Calculations with PET-OMat-S+D3(BJ) in UPET give the distance to the site's neighbours and change in volume per atom of the 13 point defects in crystals that contain tungsten listed here.

```
crystal     crystal structure                                                                defect  mean distance to neighbours (Å)  change in volume (%)
W3MoSe4S4               P-6m2                                                                 25% P                             2.43                 -1.94
W3MoSe3S5                  Cm                                                                 20% P                             2.45                 -0.98
WMo2Se3S3                  Cm                                                               16.7% P                             2.45                 -0.56
WMo3Se4S4                  Cm                                                               8.33% V                             2.39                 -0.37
W3MoSe8                  Pmm2                                            Cl-doped, cell of 24 atoms                             2.48                 -0.33
WMo3SeS7                 P3m1                                                              11.1% Re                             2.39                 -0.10
WSe2                 P6_3/mmc                                                              12.5% Rh                             2.55                 -0.05
WSeS                    P-6m2                                            Br-doped, cell of 48 atoms                             2.58                 -0.03
W2Mo3Se7S3                 Cm                                            As-doped, cell of 30 atoms                             2.56                  0.16
WMoSe4                  P-3m1                                            Br-doped, cell of 36 atoms                             2.61                  0.30
WMoSe2S2                 P3m1                                            Br-doped, cell of 36 atoms                             2.61                  0.70
WS2                  P6_3/mmc  Sb-doped, +2.4% biaxial strain in the (0001) plane, cell of 24 atoms                             2.75                  1.63
W2Se3S                   P3m1                                            Te-doped, cell of 24 atoms                             2.71                  3.25
```

The change in volume per atom ranges from -1.94 % for W3MoSe4S4 with 25% P to 3.25 % for Te-doped W2Se3S. The change in volume per atom generally follows the distance to the site's neighbours. A larger distance to the site's neighbours usually comes with a larger change in volume per atom, though not in every case. W3MoSe3S5 with 20% P and WMo3SeS7 with 11.1% Re go against this tendency. The distance to the site's neighbours of W3MoSe3S5 with 20% P is larger (2.45 Å against 2.39 Å), while its change in volume per atom is smaller: -0.98 % against -0.10 %. Taking the 9 crystals that contain molybdenum as a group, their mean change in volume per atom is -0.35 %. The remaining crystals average 1.20 %.